### The outward shift of the neighbours and maximum atomic spin moment of point defects in crystals that contain cobalt

For 10 point defects in crystals that contain cobalt, the outward shift of the neighbours and maximum atomic spin moment were calculated with PBE, using VASP, and are collected in the table below.

```
crystal,crystal structure,defect,mean outward shift of neighbours (Å),max. spin moment of an atom (μB)
YCo3B2,P6/mmm,"Co-on-B antisite, cell of 36 atoms",0.209,1.457
TaNbCo4,F-43m,"Ta-on-Co antisite, cell of 24 atoms",0.038,0.003
CoRh,R-3m,"Co-on-Rh antisite, cell of 32 atoms",-0.033,1.901
Co9S8,Fm-3m,"Co-on-S antisite (4-fold site), cell of 34 atoms",0.087,2.011
Fe2Co2NiPt,P4mm,"Co vacancy (13-fold site), cell of 23 atoms",-0.048,2.837
CoPd3,Cu3Au type,"Co vacancy, cell of 31 atoms",0.002,2.120
Al3Co2Ni,P-3m1,"Ni vacancy, cell of 35 atoms",-0.099,0.379
ZnCoO3,R-3,"Co vacancy, cell of 39 atoms",0.214,0.988
TiCrCo4,F-43m,"Ti-on-Co antisite, cell of 24 atoms",0.019,2.589
CoPd,R-3m,"Pd vacancy, cell of 31 atoms",-0.061,1.932
```

In this table, the maximum atomic spin moment and the outward shift of the neighbours show no clear relation to each other. The largest maximum atomic spin moment belongs to the Co vacancy in Fe2Co2NiPt, at 2.837 μB. The smallest maximum atomic spin moment belongs to the Ta-on-Co antisite in TaNbCo4, at 0.003 μB.